## Survey of shear modulus and transverse speed of sound across crystals of space group I-4m2

The table below lists the shear modulus and transverse speed of sound of 17 crystals of space group I-4m2, calculated with PBEsol in VASP.

| crystal | shear modulus (GPa) | transverse speed of sound (km/s) |
|---|---|---|
| Si5Sn | 50.33 | 3.94 |
| Al2GaN3 | 114.32 | 5.18 |
| Zn2HgS3 | 25.96 | 2.15 |
| Cd2HgTe3 | 14.03 | 1.47 |
| Al2GaP2N | 58.50 | 4.16 |
| YTaGe2O8 | 84.40 | 3.65 |
| Zn2HgTe2Se | 20.50 | 1.77 |
| Si2C | 71.90 | 4.95 |
| MgHg2Te3 | 12.89 | 1.40 |
| ZrSiO4 | 63.31 | 3.77 |
| SrTaNiAs2 | 27.82 | 1.88 |
| TaVO4 | 52.52 | 2.78 |
| Cd5TeSe4 | 14.88 | 1.62 |
| In3SbN2 | 6.98 | 1.03 |
| MnTe | 9.11 | 1.32 |
| HfSiGeSnO8 | 89.65 | 3.70 |
| YScP2O8 | 71.23 | 4.22 |

With a transverse speed of sound of 5.18 km/s, Al2GaN3 stands at the top of the set. In3SbN2 stands at the bottom, with 1.03 km/s. In the majority of cases, the crystals of higher shear modulus are also those of higher transverse speed of sound. YTaGe2O8 and Al2GaP2N go against this tendency. YTaGe2O8 has the higher shear modulus of the two (84.40 GPa against 58.50 GPa). Yet its transverse speed of sound is lower: 3.65 km/s against 4.16 km/s.